The substitution energy and change in volume per atom of point defects in crystals that contain silicon

The table brings together 18 point defects in crystals that contain silicon and their substitution energy and change in volume per atom, every figure the result of a calculation with LDA, run in VASP 6.6.1.

```
crystal     crystal structure                      defect  substitution energy (eV)  change in volume (%)
Si3N4                    P31c  Ga-doped, cell of 28 atoms                       3.7                 2.182
CoNi3Si8                 Pmmm  Cu-doped, cell of 24 atoms                       2.1                 1.710
CoSi2                fluorite  Cu-doped, cell of 24 atoms                       1.5                 1.061
Si2GeSn                  P3m1  As-doped, cell of 32 atoms                       0.1                 0.130
InPt5Si                P4/mmm   C-doped, cell of 28 atoms                       5.0                −0.988
Hf2SiSnO8               I-4m2  Zr-doped, cell of 48 atoms                      −5.0                 0.196
NiSi2                fluorite  Co-doped, cell of 24 atoms                      −0.8                −1.112
Si7Ge                     R3m  Al-doped, cell of 32 atoms                       0.9                 0.506
PdPtSi2                Pmn2_1  Ga-doped, cell of 32 atoms                      −0.3                 0.194
SiGe                       Pm   P-doped, cell of 32 atoms                       0.3                −0.524
SiC               zinc blende   B-doped, cell of 54 atoms                       2.5                −1.222
Si2Ge2Sn                  R3m  Al-doped, cell of 30 atoms                      −0.1                 0.087
WSi2                   I4/mmm  As-doped, cell of 27 atoms                       1.3                 0.886
Ge2SiN4                    Pm   O-doped, cell of 28 atoms                      −0.3                 1.661
Li4HgRh2Si                R3m  Ga-doped, cell of 32 atoms                       0.4                 0.859
Zr3Si5C8                  P-4  Al-doped, cell of 32 atoms                       0.1                −4.936
Si11Ge                   P3m1   N-doped, cell of 48 atoms                       0.6                −2.866
Si3GeSnC3                P3m1  Ga-doped, cell of 32 atoms                      −0.2                −0.654
```

The substitution energy and the change in volume per atom show no clear relation to each other here. The substitution energy spans the range from −5.0 eV for Zr-doped Hf2SiSnO8 to 5.0 eV for C-doped InPt5Si. Among the 4 crystals that contain tin, the mean substitution energy comes to −1.3 eV, whereas the other crystals average 1.2 eV.

All defects considered are neutral. Their energies are given for atoms swapped with the pure elements.